Crystals that contain indium: minimum direct gaps

We calculated the minimum direct gaps for 9 crystals that contain indium with HSE06 in the unnamed code, and the results are listed below. The crystal structures themselves come from an earlier relaxation with r2SCAN, a separate method. The mean atomic mass is worked out from the formula, not from the calculations.

| crystal | structure | mean atomic mass (u) | minimum direct gap (eV) |
|---|---|---|---|
| ScInO3 | R32 | 41.6 | 4.7 |
| ZrIn2F6 | C2/m | 48.3 | 3.9 |
| Lu2Sc2Ga2InN7 | Imm2 | 56.6 | 2.3 |
| Sc4InBN6 | P3m1 | 32.5 | 1.7 |
| Al2GaInSb4 | P-4m2 | 90.7 | 1.2 |
| LuAl2InO6 | P4/mmm | 44.0 | 1.1 |
| NaSrIn3P4 | P-43m | 64.3 | 1.0 |
| In5As2P3 | Cm | 81.7 | 0.9 |
| GaIn2Sb3 | I-4m2 | 110.8 | 0.3 |

The mean atomic mass and the minimum direct gap tend to move in opposite directions: where the mean atomic mass is higher, the minimum direct gap is mostly smaller. Here is one case that does not fit: the mean atomic mass is 48.3 u for ZrIn2F6 and 32.5 u for Sc4InBN6, while the minimum direct gap is 3.9 eV for ZrIn2F6 and 1.7 eV for Sc4InBN6, so ZrIn2F6 has the larger minimum direct gap of the two. Lu2Sc2Ga2InN7 and LuAl2InO6 are another exception: Lu2Sc2Ga2InN7 has the higher mean atomic mass (56.6 u against 44.0 u), yet its minimum direct gap is larger than that of LuAl2InO6 (2.3 eV against 1.1 eV). If you take only the 3 crystals that contain scandium, their minimum direct gap averages 2.9 eV, compared with 1.4 eV for the rest. The minimum direct gap runs from 0.3 eV for GaIn2Sb3 up to 4.7 eV for ScInO3.